## Transverse speed of sound, density and volume per atom calculated for crystals that contain tungsten

This memo collects calculated transverse speed of sound, density and volume per atom for 15 crystals that contain tungsten. The calculations were run with PET-MAD-S 1.6 in UPET.

\begin{tabular}{lrrr}
\hline
crystal & transverse speed of sound (km/s) & density (g/cm³) & volume per atom (Å³) \\
\hline
HfWO4 (Pc) & 2.9 & 10.8 & 10.944 \\
V2W3N5 (P-6m2) & 3.6 & 12.6 & 9.540 \\
WMoSi4 (Cmme) & 4.7 & 8.2 & 13.304 \\
VWSi2C4 (P3m1) & 4.0 & 6.3 & 11.170 \\
Ta3W (Fm-3m) & 1.6 & 17.3 & 17.426 \\
CaWSe4 (I4\_1/a) & 1.6 & 5.4 & 27.466 \\
TaW3 (P2/m) & 2.4 & 18.6 & 16.385 \\
Ta3W4 (R3) & 2.1 & 18.1 & 16.729 \\
TaWMoC2 (R3m) & 3.1 & 13.4 & 12.015 \\
WMo2N3 (Cm) & 3.8 & 11.6 & 9.986 \\
SrW2O6 (C2/m) & 2.6 & 7.3 & 13.975 \\
Nb3WO8 (P2/m) & 3.3 & 7.1 & 11.576 \\
Zr3WO8 (P1) & 3.6 & 7.1 & 11.355 \\
AlIr2W (P4/mmm) & 2.9 & 17.3 & 14.243 \\
Ta3WC2 (P-3m1) & 2.9 & 15.5 & 13.437 \\
\hline
\end{tabular}

The transverse speed of sound and the volume per atom mostly move in opposite directions. A crystal with a higher transverse speed of sound usually has a smaller volume per atom. Compare WMoSi4 and HfWO4: the transverse speed of sound is higher for WMoSi4 (4.7 km/s as opposed to 2.9 km/s), yet the volume per atom of WMoSi4 is larger, at 13.304 Å³ against 10.944 Å³. Splitting the table by whether the crystals contain molybdenum gives 3 crystals with a mean transverse speed of sound of 3.9 km/s, and a mean of 2.8 km/s for the rest.